Point defects in crystals that contain silicon compared by maximum atomic spin moment and density of states near the Fermi level

All values in the table are calculated. They cover the maximum atomic spin moment and density of states near the Fermi level of 8 point defects in crystals that contain silicon and come from PBE runs in the unnamed plane-wave code.

| crystal | crystal structure | defect | max. spin moment of an atom (μB) | DOS within 0.4 eV of the Fermi level (states/eV per atom) |
|---|---|---|---|---|
| Pt3IrSi4 | Pm | Mn-doped, cell of 32 atoms | 1.1 | 0.247 |
| AlCo4SiO8 | F-43m | Sn-doped, cell of 28 atoms | 2.5 | 0.435 |
| CoPtSiGe | Pm | Co interstitial, cell of 33 atoms | 0.2 | 0.435 |
| Co3RuSi4 | R3 | 12.5% Bi | 0.5 | 0.489 |
| V3Co2NiSi3 | P3m1 | Si vacancy (next to 4 Co), cell of 35 atoms | 0.6 | 0.615 |
| GdScSi2 | Amm2 | Si vacancy (site 2 of 2), cell of 27 atoms | 7.0 | 0.731 |
| Co3NiSiGe | Pm | 8.33% Pd | 0.8 | 0.822 |
| Co8Si3Ge | Pm | O interstitial, cell of 25 atoms | 0.9 | 0.883 |

Of these crystals, the O interstitial in Co8Si3Ge has the highest density of states near the Fermi level, at 0.883 states/eV per atom, whilst Mn-doped Pt3IrSi4 has the lowest density of states near the Fermi level, at 0.247 states/eV per atom. The density of states near the Fermi level and the maximum atomic spin moment do not appear to be related here in any clear way. Of the crystals listed, 3 contain germanium. Their mean density of states near the Fermi level is 0.713 states/eV per atom, compared with 0.503 states/eV per atom for the rest.